Defect formation energy and maximum shift of a host atom across point defects in crystals that contain antimony, as calculated

The table below lists the defect formation energy and maximum shift of a host atom of 14 point defects in crystals that contain antimony, all calculated with PBE in VASP.

```
crystal	crystal structure	defect	defect formation energy (eV)	max. shift of a host atom (Å)
InBi2SbTe6	–	Bi vacancy (site 1 of 2), sheet, cell of 19 atoms	1.9	1.689
PtSb	NiAs type	B interstitial, cell of 33 atoms	2.4	1.146
InBSbP	R3m	B vacancy, cell of 27 atoms	0.5	0.738
AlInSbP	R3m	P vacancy, cell of 27 atoms	2.7	0.543
B4SbP3	P-43m	B vacancy, cell of 31 atoms	1.5	0.537
AlSb	wurtzite	Al vacancy, +1% biaxial strain in the (0001) plane, cell of 35 atoms	2.5	0.348
Mg6SbAs3	Cm	Mg vacancy (site 1 of 6), cell of 29 atoms	2.0	0.227
PdPtBiSb	P3m1	Pt-on-Bi antisite, cell of 36 atoms	1.0	0.191
Al2In3Sb3As2	Imm2	Sb-on-In antisite (site 2 of 3), cell of 30 atoms	1.4	0.162
FeSbAs	Pmn2_1	Fe vacancy, cell of 23 atoms	1.5	0.135
GaIn2Sb3	P3m1	Ga-on-In antisite (site 1 of 2), cell of 24 atoms	-0.1	0.134
BiSbTe2Se	–	Sb-on-Bi antisite, sheet, cell of 35 atoms	0.3	0.098
Bi3Sb5	R3m	Sb-on-Bi antisite, cell of 32 atoms	0.0	0.071
GaAlSb2	R3m	Ga-on-Al antisite, cell of 28 atoms	0.0	0.004
```

Across the table, defect formation energies run from -0.1 eV for the Ga-on-In antisite in GaIn2Sb3 to 2.7 eV for the P vacancy in AlInSbP. Where the maximum shift of a host atom is larger, the defect formation energy is usually higher too. The rule does not hold for every pair. The B vacancy in InBSbP has a larger maximum shift of a host atom than the Mg vacancy in Mg6SbAs3 (0.738 Å against 0.227 Å), yet a lower defect formation energy (0.5 eV against 2.0 eV). A close match in maximum shift of a host atom does not guarantee one in defect formation energy. The Fe vacancy in FeSbAs (0.135 Å) and the Ga-on-In antisite in GaIn2Sb3 (0.134 Å) show this, with defect formation energies of 1.5 eV and -0.1 eV. All defects here carry no charge. Their energies assume that atoms are exchanged with the pure elements.